Point defects in crystals that contain manganese compared by distance to the site's neighbours and change in volume per atom

Here we collect calculated values of the distance to the site's neighbours and change in volume per atom for 10 point defects in crystals that contain manganese. Every value comes from PET-OMat-S calculations run in UPET.

```
crystal	crystal structure	defect	mean distance to neighbours (Å)	change in volume (%)
MnFe2Co2Ni7	Pmmm	14.3% Cu	2.54	1.08
Ta2V3Mn	R-3m	Nb-doped, cell of 24 atoms	2.57	1.61
Mn3Fe3Si2	R3m	16.7% Cr	2.41	-0.20
MnAlFeAu	F-43m	Cu-doped, cell of 32 atoms	2.53	-1.57
Mn2P	P-62m	16.7% Se	2.51	3.10
Ba2MnO3	C2/c	Ga-doped, cell of 24 atoms	1.91	-0.49
Mn3Cd2Te5	R3m	Bi-doped, cell of 30 atoms	3.14	0.86
Li2MnO2	P-3m1	16.7% N	2.10	-1.03
MnFe6Co	P4/mmm	Ir-doped, cell of 32 atoms	2.51	1.62
MnZn	CsCl type	Cu-doped, cell of 32 atoms	2.58	-0.24
```

The change in volume per atom and the distance to the site's neighbours show no obvious connection across these crystals. The largest distance to the site's neighbours in the table belongs to Bi-doped Mn3Cd2Te5, at 3.14 Å, and the smallest to Ga-doped Ba2MnO3, at 1.91 Å.